### Calculated distance to the site's neighbours and density of states near the Fermi level for point defects in crystals that contain tantalum

We calculated the distance to the site's neighbours and density of states near the Fermi level of 17 point defects in crystals that contain tantalum with r2SCAN, using VASP, and list them in the table.

\begin{tabular}{lrrrr}
\hline
crystal & crystal structure & defect & mean distance to neighbours (Å) & DOS within 0.4 eV of the Fermi level (states/eV per atom) \\
\hline
TaMoN2 & P-3m1 & 5.56\% C & 2.20 & 0.4 \\
TiTaNb2C4 & P4mm & W-doped, cell of 32 atoms & 2.20 & 0.3 \\
TaNb3N4 & Cm & O-doped, cell of 24 atoms & 2.25 & 0.1 \\
HfTaNbC3 & I4mm & Mo-doped, cell of 30 atoms & 2.27 & 0.3 \\
TaNb3C2N2 & Pmm2 & 25\% O & 2.28 & 0.4 \\
TaC & NiAs type & Zr-doped, cell of 36 atoms & 2.34 & 0.3 \\
TiTa2Nb3N6 & P3m1 & 4.17\% Cl & 2.35 & 0.2 \\
TaCo2 & cubic Laves & Ir-doped, cell of 24 atoms & 2.47 & 1.0 \\
TaNb3As2P2 & C2 & 25\% Se & 2.62 & 0.3 \\
Hf3Ti4TaSi8 & Pm & 12.5\% Al & 2.65 & 0.4 \\
Ti2TaNbRu4 & R-3m & Zr-doped, cell of 32 atoms & 2.74 & 0.9 \\
TaAl4Ir5 & P4/mmm & Nb-doped, cell of 40 atoms & 2.87 & 0.2 \\
TiTaNbAl9 & Fmm2 & 3.7\% In & 2.87 & 0.3 \\
Ta2WSi6 & C222 & 16.7\% Sn & 2.92 & 0.2 \\
Ti5TaSi2C4 & P3m1 & 25\% Ga & 2.95 & 0.3 \\
Ta3WMo2 & Amm2 & 25\% Ag & 2.98 & 0.8 \\
HfTaSi & Fmmm & 25\% Nb & 3.08 & 0.5 \\
\hline
\end{tabular}

For Ti5TaSi2C4 with 25% Ga and Ta3WMo2 with 25% Ag, the distances to the site's neighbours nearly agree at 2.95 Å and 2.98 Å, while the densities of states near the Fermi level, 0.3 states/eV per atom and 0.8 states/eV per atom, are clearly apart. For these crystals, there is no evident connection between the distance to the site's neighbours and the density of states near the Fermi level. Averaged over the 4 crystals that contain nitrogen, the distance to the site's neighbours comes to 2.27 Å. For the remaining crystals the mean is 2.69 Å.